# Comparing minimum direct gaps in crystals of two elements

The table below collects the minimum direct gaps for 10 crystals of two elements, computed with r2SCAN+rVV10 in VASP 6.6.1. One thing to keep in mind is that the structures were relaxed beforehand with a different method, LDA. As for the mean atomic mass, that's read straight off the formula rather than computed.

```
crystal             mean atomic mass (u)  minimum direct gap (eV)
SiO2 (rutile)                         20                      6.6
HfO2 (P4_2/nmc)                       70                      5.3
MgO (P4_2/mnm)                        20                      4.2
Ta2O5 (Cmmm)                          63                      3.3
TiO2 (I4_1/amd)                       27                      3.0
SiGe (zinc blende)                    50                      2.5
TiO2 (rutile)                         27                      2.2
Si9Ge (R3m)                           33                      1.8
ZnO (P4_2/mnm)                        41                      1.2
Si5Sn (C2/m)                          43                      0.7
```

Of all the crystals here, SiO2 gives the largest minimum direct gap, 6.6 eV, and Si5Sn the smallest minimum direct gap, 0.7 eV. Here the minimum direct gap doesn't say much about the mean atomic mass, and the two don't line up in any clear way. On average, the 7 crystals that contain oxygen come to a minimum direct gap of 3.7 eV, while the remaining crystals average 1.7 eV.